# Computed densities of states near the Fermi level for crystals that contain calcium

We calculated the densities of states near the Fermi level of 11 crystals that contain calcium with PBE, using SIESTA. The results are given in the table. We took the structures from earlier relaxations with LDA. The mean atomic mass follows directly from the formula and was not calculated.

```
crystal             mean atomic mass (u)  DOS within 0.2 eV of the Fermi level (states/eV per atom)
SrCaRu2O6 (I-42m)                   42.6                                                       0.86
CaMoS2Cl (I-4m2)                    47.1                                                       0.55
BaCaRu2O6 (I-42m)                   47.6                                                       0.82
Ca2TaSnO6 (P4/mmm)                  47.6                                                       0.40
CaTaNb2O6 (Amm2)                    50.3                                                       0.29
CaFe2AsP (I4mm)                     51.5                                                       0.43
CaZnBeGe2 (P4/nmm)                  51.9                                                       0.17
CaRu2PbO6 (I-42m)                   54.5                                                       0.69
CaGe (Cmcm)                         56.4                                                       0.42
CaMoSe2Cl (I-4m2)                   65.9                                                       0.56
CaMoTe2Cl (I-4m2)                   85.3                                                       0.79
```

Across the table, the density of states near the Fermi level does not predict the mean atomic mass in any clear way. For the 3 crystals that contain ruthenium, the mean density of states near the Fermi level is 0.79 states/eV per atom, against 0.45 states/eV per atom for the rest.